For 12 crystals that contain fluorine I computed the band gaps with LDA. The calculations were carried out in GPAW, and the table summarizes the results. The crystal structures were relaxed beforehand with PBEsol. I obtained the mean atomic mass from the chemical formula alone, not from the calculations.

```
crystal             band gap (eV)  mean atomic mass (u)
SnPbOF2 (Pmmn)               2.00                  76.0
Li2TiF6 (P4_2/mnm)           4.61                  19.5
BaCuTeF (P4/nmm)             0.85                  86.9
BaCdAsF (P4/nmm)             0.84                  85.9
BaZnAsF (P4/nmm)             0.15                  74.2
LiYF4 (I4_1/a)               7.82                  28.6
LiLuF4 (I4_1/a)              7.01                  43.0
KNaF2 (P4/mmm)               5.35                  25.0
NaIO2F2 (Cmcm)               4.04                  36.6
Mg3CdF8 (C2/m)               5.03                  28.1
MnCuF4 (Cmmm)                0.00                  32.4
Na2PO8F (P3)                 0.00                  18.7
```

Across this set, the mean atomic mass does not follow the band gap in any clear way.

The band gaps reported here were obtained with LDA, which usually underestimates band gaps compared with experiment.